Calculations with PBE+D3(BJ) in VASP 6.6.1 yielded the distance to the site's neighbours, gap between filled and empty levels and change in volume per atom of 8 zirconium-doped crystals, which are listed below.

```
crystal    crystal structure                                                                defect  mean distance to neighbours (Å)  gap between filled and empty levels (eV)  change in volume (%)
Bi3SbTe6                  Cm                                            Zr-doped, cell of 30 atoms                            2.938                                     0.000                -1.010
HfSe2              CdI2 type  Zr-doped, −1.5% biaxial strain in the (0001) plane, cell of 27 atoms                            2.673                                     0.030                -0.040
HfSeS                   P3m1                                            Zr-doped, cell of 45 atoms                            2.672                                     0.137                 0.053
HfSnSe2S2               P3m1                                            Zr-doped, cell of 24 atoms                            2.646                                     0.140                 0.205
HfSnSeS3                P3m1                                            Zr-doped, cell of 24 atoms                            2.622                                     0.410                 0.083
Hf3SeS5                 P3m1                                            Zr-doped, cell of 36 atoms                            2.559                                     0.423                 0.069
TiSnSeS3                P3m1                                            Zr-doped, cell of 24 atoms                            2.555                                     0.000                -0.048
HfIN                    R-3m                                            Zr-doped, cell of 24 atoms                            2.174                                     0.903                 0.279
```

For most of the crystals, a larger change in volume per atom goes together with a larger gap between filled and empty levels. One departure from the trend involves Zr-doped HfSnSe2S2 and Zr-doped Hf3SeS5: Zr-doped HfSnSe2S2 has the larger change in volume per atom of the two (0.205 % versus 0.069 %) but the smaller gap between filled and empty levels (0.140 eV versus 0.423 eV).